# Calculated minimum direct gap and density for crystals that contain oxygen

The table lists the minimum direct gap and density of 8 crystals that contain oxygen, calculated with LDA in SIESTA.

| crystal | minimum direct gap (eV) | density (g/cm³) |
|---|---|---|
| BiClO (Pnma) | 3.14 | 7.9 |
| GeSnO4 (I4_1/a) | 1.07 | 6.9 |
| RbNbO3 (Amm2) | 2.37 | 5.8 |
| MgGaInO4 (R3m) | 2.27 | 5.6 |
| Mg2SnO4 (Imma) | 2.55 | 4.8 |
| Li5TaO5 (C2/m) | 3.81 | 4.8 |
| SrSc2B2O7 (R32) | 4.56 | 2.7 |
| SiO2 (C2) | 6.59 | 2.0 |

In this set, the minimum direct gap is largest for SiO2 (6.59 eV) and smallest for GeSnO4 (1.07 eV). Broadly, a larger minimum direct gap goes with a lower density in this set. Despite a minimum direct gap of 3.14 eV, larger than the 2.27 eV of MgGaInO4, BiClO has a density of 7.9 g/cm³, which is higher than the 5.6 g/cm³ of MgGaInO4.